This table reports calculated electron affinity, mean nearest-neighbour distance and minimum direct gap for 16 films that contain tellurium. The calculations were made with PBE in VASP 6.6.1.

| crystal | crystal structure | film | electron affinity (eV) | mean nearest-neighbour distance (Å) | minimum direct gap (eV) |
|---|---|---|---|---|---|
| Cd3Hg3Te2Se4(11-20) | – | 7 Å, Se at the surface | 4.688 | 2.7175 | 0.8 |
| ZnHg2Te3(010) | Imm2 | 13.8 Å | 4.459 | 2.7335 | 0.5 |
| TlMo3Te3(0001) | P6_3/m | 9.2 Å | 4.272 | 2.7941 | 0.2 |
| HgTe(10-10) | P3_221 | 10.9 Å | 4.236 | 2.7534 | 0.9 |
| AgInTe2(110) | I-42d | 7.0 Å | 4.131 | 2.7749 | 1.3 |
| Sc2GeTe2Se2(100) | Imm2 | 8.6 Å | 4.082 | 2.6819 | 0.6 |
| ZnCdHgTe3(010) | Imm2 | 9.2 Å | 4.067 | 2.7339 | 1.1 |
| Li4Cu2Te3(111) | – | 11 Å, Cu at the surface | 4.052 | 2.7407 | 0.9 |
| TeO2(001) | P2_12_12_1 | 17.6 Å | 3.946 | 1.8917 | 3.0 |
| Sn2TeSe(11-20) | R-3m | 8.8 Å | 3.898 | 2.8545 | 0.8 |
| Sb4Te3S3(010) | C2/m | 4.1 Å | 3.618 | 2.5705 | 1.7 |
| Zn3TeS2(10-10) | – | 10 Å, Te at the surface | 3.590 | 2.3752 | 0.8 |
| MgCdTe2(11-20) | R3m | 4.6 Å | 3.331 | 2.7595 | 2.4 |
| Cs2TeCl6(111) | Fm-3m | 6.2 Å | 3.287 | 2.8116 | 3.1 |
| MgZnTe2(110) | Pmc2_1 | 3.9 Å | 3.171 | 2.6433 | 2.4 |
| Na2TeO3(100) | Pma2 | 21.2 Å | 1.585 | 2.0575 | 3.2 |

Of the crystals in the table, Na2TeO3(100) has the largest minimum direct gap (3.2 eV) and TlMo3Te3(0001) the smallest (0.2 eV). Crystals with a larger minimum direct gap mostly have a smaller electron affinity. The tendency does not hold for AgInTe2(110) and Sn2TeSe(11-20). The minimum direct gap is 1.3 eV for AgInTe2(110) and 0.8 eV for Sn2TeSe(11-20), so it is larger for AgInTe2(110), whereas the electron affinity of AgInTe2(110) (4.131 eV) is larger than that of Sn2TeSe(11-20) (3.898 eV).